Results for crystals of three elements: density and volume per atom

For 13 crystals of three elements, the density and volume per atom were computed at the PBE level with VASP 6.6.1. The table gives the results. The mean atomic mass is not a result of the calculations. It follows directly from the formula.

| crystal | structure | mean atomic mass (u) | density (g/cm³) | volume per atom (Å³) |
|---|---|---|---|---|
| Mg3S2O | P4/mmm | 25.5 | 1.9 | 21.94 |
| SrAlH3 | cubic perovskite | 23.5 | 2.0 | 19.28 |
| Y2SiF2 | P6/mmm | 48.8 | 2.7 | 29.53 |
| Na2BrF | P4/mmm | 36.2 | 2.8 | 21.54 |
| Al3B2Sb | P6mm | 37.4 | 2.8 | 21.79 |
| KZrCl3 | cubic perovskite | 47.3 | 2.9 | 26.86 |
| BeCdO2 | Fmm2 | 38.4 | 3.6 | 17.57 |
| Ga3As2N | I-4m2 | 62.2 | 5.4 | 19.12 |
| Zn3CdTe4 | P3m1 | 102.4 | 5.4 | 31.20 |
| Zn3GeN | P4mm | 56.6 | 5.9 | 15.83 |
| In2Te2O | P6/mmm | 100.2 | 6.0 | 27.74 |
| Zr2PdS3 | P-4m2 | 64.2 | 6.2 | 17.11 |
| Ge3BiN | Pm-3m | 88.2 | 7.6 | 19.38 |

- Of all entries, Ge3BiN has the highest density, 7.6 g/cm³, and Mg3S2O the lowest, 1.9 g/cm³.
- The table shows a tendency for the density to rise along with the mean atomic mass.
- Zn3CdTe4 and Zr2PdS3 go against this tendency. Zn3CdTe4 has the higher mean atomic mass (102.4 u against 64.2 u), yet its density, 5.4 g/cm³, is lower than that of Zr2PdS3, 6.2 g/cm³.
- A volume per atom of 31.20 Å³ for Zn3CdTe4, against 17.11 Å³ for Zr2PdS3, explains why Zn3CdTe4 is the less dense crystal even though its atoms are heavier.
- Another exception appears for Y2SiF2 and BeCdO2. The mean atomic mass of Y2SiF2 is higher (48.8 u against 38.4 u), while its density of 2.7 g/cm³ is lower than the 3.6 g/cm³ of BeCdO2.
- The lower density of Y2SiF2 relative to BeCdO2 comes from the room its atoms take up, 29.53 Å³ per atom versus 17.57 Å³, and this outweighs their higher mass.